Results for crystals of space group Pmma: volume per atom and density

Using SevenNet at the SevenNet-0 level, we calculated the volume per atom and density of 9 crystals of space group Pmma. The results are tabulated below.

| crystal | volume per atom (Å³) | density (g/cm³) |
|---|---|---|
| TaNbB2O8 | 9.15 | 6.402 |
| CaHfAl2O6 | 10.07 | 6.078 |
| LaTiNO2 | 12.51 | 6.178 |
| TiNbCo4 | 12.55 | 8.305 |
| CoMo | 12.91 | 9.960 |
| TiNi | 13.63 | 6.493 |
| LaHfNO2 | 14.23 | 8.482 |
| LaZrNO2 | 14.82 | 6.188 |
| InCu3O2 | 14.89 | 6.271 |

Sorting by volume per atom does not bring the density into any recognisable order. For any crystal, the density equals the mean atomic mass over the volume per atom. When these are given in u and Å³, a factor of 1.6605 converts the ratio to g/cm³. In terms of volume per atom, the extremes are InCu3O2 (14.89 Å³) and TaNbB2O8 (9.15 Å³).